Using SIESTA 5.4.2, the effective electron mass and mean nearest-neighbour distance were calculated at the optB88-vdW level for 12 crystals that contain oxygen, and the values are summarised in the following table.

```json
[
  {"crystal": "LaHO (Fddd)", "electron mass (mₑ)": 0.57, "mean nearest-neighbour distance (Å)": 2.398},
  {"crystal": "Ba2ZrPbO6 (Fm-3m)", "electron mass (mₑ)": 0.35, "mean nearest-neighbour distance (Å)": 2.288},
  {"crystal": "Ba2ZrPbO6 (I4/m)", "electron mass (mₑ)": 0.34, "mean nearest-neighbour distance (Å)": 2.257},
  {"crystal": "KLaZr2O6 (P4/mmm)", "electron mass (mₑ)": 0.60, "mean nearest-neighbour distance (Å)": 2.234},
  {"crystal": "Ba3Ti2SnO9 (P4/mmm)", "electron mass (mₑ)": 0.48, "mean nearest-neighbour distance (Å)": 2.181},
  {"crystal": "LaAuO2 (Pnnm)", "electron mass (mₑ)": 0.45, "mean nearest-neighbour distance (Å)": 2.159},
  {"crystal": "Cd4SiSnO8 (P2/m)", "electron mass (mₑ)": 0.14, "mean nearest-neighbour distance (Å)": 2.070},
  {"crystal": "GeSnO2 (Cmc2_1)", "electron mass (mₑ)": 0.40, "mean nearest-neighbour distance (Å)": 2.033},
  {"crystal": "AlGaIn2O6 (Cm)", "electron mass (mₑ)": 0.19, "mean nearest-neighbour distance (Å)": 1.968},
  {"crystal": "Zr2TiSiO8 (C2/m)", "electron mass (mₑ)": 1.03, "mean nearest-neighbour distance (Å)": 1.905},
  {"crystal": "SrO2 (I4/mmm)", "electron mass (mₑ)": 1.04, "mean nearest-neighbour distance (Å)": 1.897},
  {"crystal": "CaSO4 (Cmcm)", "electron mass (mₑ)": 0.52, "mean nearest-neighbour distance (Å)": 1.654}
]
```

For the crystals in the table, the mean nearest-neighbour distance and the effective electron mass appear to be unrelated. Values of the effective electron mass range from 0.14 mₑ for Cd4SiSnO8 to 1.04 mₑ for SrO2.